The table below lists work function and density of states near the Fermi level for 13 films that contain nickel, all calculated with PBE in GPAW.

```
crystal         crystal structure                     film  work function (eV)  DOS within 0.2 eV of the Fermi level (states/eV per atom)
TiNi(100)                       –   8 Å, Ti at the surface                3.17                                                       1.00
BeAlInNi3(010)                  –  12 Å, In at the surface                3.91                                                       0.55
In4Ni(110)                   Ccce                    8.3 Å                3.95                                                       0.57
Mg2Al5Ni7(110)                  –  14 Å, Mg at the surface                4.02                                                       0.45
Ta5Al4Ni6(110)                  –  11 Å, Al at the surface                4.15                                                       0.76
Zr2AlNi(001)                    –   8 Å, Al at the surface                4.22                                                       0.97
Ni3Sb2As4(111)                  –  10 Å, Sb at the surface                4.44                                                       0.64
NiGe(010)                       –  10 Å, Ni at the surface                4.57                                                       0.41
BeAl2Ni3(010)                   –  12 Å, Al at the surface                4.63                                                       0.50
AlNi(110)               CsCl type                   18.4 Å                4.75                                                       0.47
NiPdSi2(100)                 P2_1                    9.1 Å                4.88                                                       0.38
Ni5Pt(100)                   Cmmm                    7.2 Å                4.98                                                       1.71
Ni3Pd(100)                   Pmmn                    6.3 Å                5.09                                                       2.03
```

Sorting the table by density of states near the Fermi level does not bring the work function into any clear order.